Calculated minimum direct gaps for 17 crystals of space group Fm-3m. Method: G0W0@PBEsol. Code: VASP 6.6.1. Crystal structures: relaxed with PBEsol first. The values here were calculated on those. Mean atomic mass is not a calculated result. It follows from the formula.

```
crystal    minimum direct gap (eV)  mean atomic mass (u)
K2TaVO6                       1.50                 40.61
Li3Bi                         1.68                 57.45
Cs3Sb                         1.96                130.12
K2TaNbO6                      2.85                 44.80
KLaTi2O6                      3.27                 36.97
Li3As                         3.28                 23.94
Ba2ZnMoO6                     3.72                 53.20
Ba2YBiO6                      3.91                 66.85
Rb2TeCl6                      4.34                 56.80
Rb2InAgF6                     4.38                 50.76
Ba2YNbO6                      4.57                 55.25
Ba2NbAlO6                     4.63                 49.05
Cs2InAgF6                     4.69                 60.25
Cs2TiCl6                      4.98                 58.49
Ba2TaAlO6                     5.26                 57.86
Sr2HfSnO6                     5.74                 56.84
Cs2SiF6                      11.07                 45.32
```

Sorting by mean atomic mass says little about minimum direct gap here. Close in mean atomic mass, not in minimum direct gap. Li3Bi: 57.45 u and 1.68 eV. Sr2HfSnO6: 56.84 u and 5.74 eV. Minimum direct gap runs from 1.50 eV for K2TaVO6 up to 11.07 eV for Cs2SiF6. 3 crystals contain fluorine. Their mean minimum direct gap is 6.71 eV. The others average 3.69 eV.